## Computed mean nearest-neighbour distance, density of states near the Fermi level and work function across films that contain hafnium

The table lists mean nearest-neighbour distance, density of states near the Fermi level and work function for 8 films that contain hafnium. All values were calculated with PBEsol in SIESTA 5.4.2.

```
crystal,crystal structure,film,mean nearest-neighbour distance (Å),DOS within 0.2 eV of the Fermi level (states/eV per atom),work function (eV)
HfGaCo2(110),–,"9 Å, Ga at the surface",2.5411,0.760,4.5
HfAlRu2(110),–,"9 Å, Al at the surface",2.6118,0.574,4.5
HfCu2P2(0001),P-3m1,12.1 Å,2.3203,0.160,4.4
HfGaNi2As(100),I4mm,5.7 Å,2.3821,0.581,4.2
Hf3Ti2Nb4(100),–,"7 Å, Nb at the surface",2.7612,1.513,4.2
HfRu(110),–,"9 Å, Hf at the surface",2.6947,0.606,4.1
HfTiSi4(001),–,"9 Å, Hf at the surface",2.5599,0.606,3.4
HfWN2(11-20),P-6m2,3.7 Å,2.0419,0.524,3.0
```

Density of states near the Fermi level spans from 0.160 states/eV per atom for HfCu2P2(0001) to 1.513 states/eV per atom for Hf3Ti2Nb4(100). So Hf3Ti2Nb4(100) has the highest density of states near the Fermi level and HfCu2P2(0001) the lowest density of states near the Fermi level. Crystals with a larger mean nearest-neighbour distance mostly have a higher density of states near the Fermi level as well. The trend is not strict. Take HfAlRu2(110) and HfGaCo2(110). HfAlRu2(110) has the larger mean nearest-neighbour distance, 2.6118 Å against 2.5411 Å. But its density of states near the Fermi level is lower, 0.574 states/eV per atom against 0.760 states/eV per atom.